We calculated band gaps for 8 crystals of space group R-3c that contain oxygen with PW91, using FLEUR MaX-R8.1. The table gives the results. All structures had been relaxed with PBE before these calculations. Unlike the other columns, the mean atomic mass comes from the formula alone.

```
crystal	band gap (eV)	mean atomic mass (u)
V2O3	0.00	30.0
Ti2O3	0.00	28.7
AlInO3	1.98	38.0
Ga2O3	2.36	37.5
GdAlO3	2.94	46.4
YGaO3	3.72	41.3
Sc2O3	4.15	27.6
YAlO3	5.08	32.8
```

The band gap and the mean atomic mass show no clear relation in this table.